## Films with (111) faces compared by mean nearest-neighbour distance and surface energy

Below are 11 films with (111) faces with their mean nearest-neighbour distance and surface energy, all computed with PET-OMAD-S using UPET.

| crystal | crystal structure | film | mean nearest-neighbour distance (Å) | surface energy (J/m²) |
|---|---|---|---|---|
| YIn3(111) | Cu3Au type | 5.3 Å | 3.0894 | 0.84 |
| YSn3(111) | Cu3Au type | 13.4 Å | 3.1728 | 0.48 |
| YGa3(111) | Cu3Au type | 7.3 Å | 2.8841 | 0.99 |
| PtSn2(111) | fluorite | 7.6 Å | 2.7605 | 0.62 |
| Nb(111) | bcc | 10.5 Å | 2.7203 | 2.42 |
| LaB6(111) | Pm-3m | 4.8 Å | 1.8088 | 1.57 |
| Ru(111) | fcc | 6.6 Å | 2.6000 | 2.61 |
| PtRu3(111) | Cu3Au type | 4.4 Å | 2.5314 | 2.12 |
| Al2Pd(111) | antifluorite | 10.3 Å | 2.5029 | 1.15 |
| Ga2Au(111) | antifluorite | 14.1 Å | 2.6177 | 0.65 |
| Sn(111) | fcc | 8.2 Å | 3.2220 | 0.37 |

In this table, a larger mean nearest-neighbour distance usually comes with a lower surface energy. Not every pair fits. Although the mean nearest-neighbour distance of Nb(111) is larger than that of Al2Pd(111) (2.7203 Å, 2.5029 Å), its surface energy, 2.42 J/m², is higher than the 1.15 J/m² of Al2Pd(111). The highest surface energy belongs to Ru(111), at 2.61 J/m², and the lowest surface energy to Sn(111), at 0.37 J/m². Although PtRu3(111) and Al2Pd(111) almost match in mean nearest-neighbour distance, at 2.5314 Å and 2.5029 Å, their surface energies differ clearly, at 2.12 J/m² and 1.15 J/m².